### Crystals that contain copper: densities of states near the Fermi level

The table lists the densities of states near the Fermi level of 8 crystals that contain copper, calculated with MS-PBEl in VASP 6.6.1. Prior to these calculations, the structures were relaxed with PBEsol. The column of mean atomic mass follows from composition alone.

\begin{tabular}{lrrr}
\hline
crystal & structure & mean atomic mass (u) & DOS within 0.2 eV of the Fermi level (states/eV per atom) \\
\hline
AlNiCu & Imma & 50 & 0.5 \\
Ti2Cu3 & P4/nmm & 57 & 0.3 \\
Nb2Cu3 & P4/nmm & 75 & 0.8 \\
Cu3Mo2 & P4/nmm & 77 & 0.6 \\
BaCu4As2 & R-3m & 77 & 0.3 \\
NiCuAg2Sn2 & Immm & 96 & 0.4 \\
CoCuAg2Sn2 & Immm & 96 & 0.5 \\
Ta2Cu3 & P4/nmm & 111 & 0.7 \\
\hline
\end{tabular}

No consistent relation between the density of states near the Fermi level and the mean atomic mass is apparent here.